**Calculated mean nearest-neighbour distance and surface energy for a set of films with (0001) faces that contain zirconium**

The table below lists the mean nearest-neighbour distance and surface energy of 7 films with (0001) faces that contain zirconium, calculated with PET-MAD-S 1.6 in UPET.

| crystal | crystal structure | film | mean nearest-neighbour distance (Å) | surface energy (J/m²) |
|---|---|---|---|---|
| Zr(0001) | P6/mmm | 14.7 Å | 2.99 | 2.29 |
| Zr3Hf(0001) | P6_3/mmc | 5.1 Å | 2.94 | 1.70 |
| ZrTi3(0001) | P6_3/mmc | 9.4 Å | 2.81 | 2.08 |
| Zr4HfSe10(0001) | R-3m | 15.0 Å | 2.70 | 0.61 |
| Zr2HfS6(0001) | P-3m1 | 8.7 Å | 2.57 | 0.74 |
| ZrCu2P2(0001) | P-3m1 | 6.1 Å | 2.31 | 0.86 |
| Zr3N2(0001) | R-3c | 5.2 Å | 2.09 | 2.58 |

Set against the surface energy, the mean nearest-neighbour distance of these crystals shows no evident trend. The largest mean nearest-neighbour distance in the table, 2.99 Å, is found for Zr(0001). At the other end, Zr3N2(0001) has the smallest mean nearest-neighbour distance, 2.09 Å.